Here are 13 crystals that contain tin, each with its mean nearest-neighbour distance, formation energy and density as calculated by r2SCAN. The calculations were run in GPAW 26.7.0.

```json
[
  {"crystal": "Nb6SnPb", "structure": "Pm-3", "mean nearest-neighbour distance (Å)": 2.71, "formation energy (eV/atom)": -0.1144, "density (g/cm³)": 9.71},
  {"crystal": "Si3SnPbC3", "structure": "Pm", "mean nearest-neighbour distance (Å)": 2.01, "formation energy (eV/atom)": 0.4356, "density (g/cm³)": 5.95},
  {"crystal": "ZnAg2SnS4", "structure": "I-42m", "mean nearest-neighbour distance (Å)": 2.41, "formation energy (eV/atom)": -0.4985, "density (g/cm³)": 4.79},
  {"crystal": "Si3Sn", "structure": "Pmn2_1", "mean nearest-neighbour distance (Å)": 2.41, "formation energy (eV/atom)": 0.1030, "density (g/cm³)": 3.60},
  {"crystal": "CdCu2SnTe4", "structure": "I-42m", "mean nearest-neighbour distance (Å)": 2.64, "formation energy (eV/atom)": -0.2809, "density (g/cm³)": 5.99},
  {"crystal": "Ag2SiSn", "structure": "Pmn2_1", "mean nearest-neighbour distance (Å)": 2.68, "formation energy (eV/atom)": 0.2939, "density (g/cm³)": 7.51},
  {"crystal": "MgSnO2", "structure": "R3m", "mean nearest-neighbour distance (Å)": 2.06, "formation energy (eV/atom)": -1.7682, "density (g/cm³)": 4.67},
  {"crystal": "Cu2ZnSnS4", "structure": "Ama2", "mean nearest-neighbour distance (Å)": 2.31, "formation energy (eV/atom)": -0.5040, "density (g/cm³)": 4.55},
  {"crystal": "ZrSnSe4", "structure": "I-4", "mean nearest-neighbour distance (Å)": 2.54, "formation energy (eV/atom)": -0.7897, "density (g/cm³)": 4.46},
  {"crystal": "Cu2ZnSnSe4", "structure": "I-4", "mean nearest-neighbour distance (Å)": 2.44, "formation energy (eV/atom)": -0.4776, "density (g/cm³)": 5.63},
  {"crystal": "Ge2SnPb", "structure": "Cm", "mean nearest-neighbour distance (Å)": 2.67, "formation energy (eV/atom)": 0.1427, "density (g/cm³)": 6.51},
  {"crystal": "Na2HgSn", "structure": "F-43m", "mean nearest-neighbour distance (Å)": 3.14, "formation energy (eV/atom)": -0.2566, "density (g/cm³)": 6.38},
  {"crystal": "SnTe2", "structure": "Fd-3m", "mean nearest-neighbour distance (Å)": 2.96, "formation energy (eV/atom)": -0.1237, "density (g/cm³)": 6.17}
]
```

As a rule of thumb, the density follows the mean nearest-neighbour distance here. A crystal whose mean nearest-neighbour distance is larger mostly has a density that is higher. Compare ZrSnSe4 and Si3SnPbC3: the mean nearest-neighbour distance is larger for ZrSnSe4 (2.54 Å, against 2.01 Å), while the density is lower (4.46 g/cm³, against 5.95 g/cm³). Nb6SnPb and Ge2SnPb are a near match in mean nearest-neighbour distance (2.71 Å and 2.67 Å) but not in density, which is 9.71 g/cm³ for Nb6SnPb and 6.51 g/cm³ for Ge2SnPb.